Elemental crystals: volume per atom and density

Recorded below are the volume per atom and density of 9 elemental crystals. Every value was calculated with PBE+D3(BJ) using VASP.

| crystal | structure | volume per atom (Å³) | density (g/cm³) |
|---|---|---|---|
| Sc | P6/mmm | 23.28 | 3.21 |
| Pd | bcc | 14.79 | 11.95 |
| Ca | fcc | 40.20 | 1.66 |
| Tl | I4/mmm | 29.25 | 11.60 |
| K | Cmcm | 68.99 | 0.94 |
| Rh | bcc | 14.04 | 12.17 |
| Mo | hcp | 15.66 | 10.17 |
| Cl | hcp | 21.52 | 2.73 |
| Cl | Pm-3m | 22.45 | 2.62 |

K shows the largest volume per atom in the table (68.99 Å³), Rh the smallest (14.04 Å³). The volume per atom and the density broadly run against each other: crystals whose volume per atom is larger mostly have a lower density. An exception is Tl: its volume per atom is larger than that of Cl (hcp) (29.25 Å³ against 21.52 Å³), yet its density is higher (11.60 g/cm³ against 2.73 g/cm³). Tl takes up more room per atom than Cl (hcp), yet it is denser. The reason is that its atoms are heavier on average, 204.4 u as opposed to 35.5 u.